Calculated band gaps for crystals of space group Amm2 that contain phosphorus

The values in this table were calculated, not taken from elsewhere: band gaps for 6 crystals of space group Amm2 that contain phosphorus, from revTPSS runs in VASP. The crystal structures had been relaxed with PBE before these calculations. The mean atomic mass did not need a calculation and simply followed from the chemical formula.

<table>
<tr><th>crystal</th><th>band gap (eV)</th><th>mean atomic mass (u)</th></tr>
<tr><td>V2AsPO8</td><td>0.5</td><td>28</td></tr>
<tr><td>B4Sb3P</td><td>0.3</td><td>55</td></tr>
<tr><td>Ga4Sb3P</td><td>0.0</td><td>84</td></tr>
<tr><td>Al3InP4</td><td>1.4</td><td>40</td></tr>
<tr><td>Al4Sb3P</td><td>0.5</td><td>63</td></tr>
<tr><td>In4Sb3P</td><td>0.0</td><td>107</td></tr>
</table>

There was a general tendency for a higher mean atomic mass to go with a smaller band gap. One exception was Al3InP4: its mean atomic mass was higher than that of V2AsPO8 (40 u against 28 u), yet its band gap was larger (1.4 eV against 0.5 eV).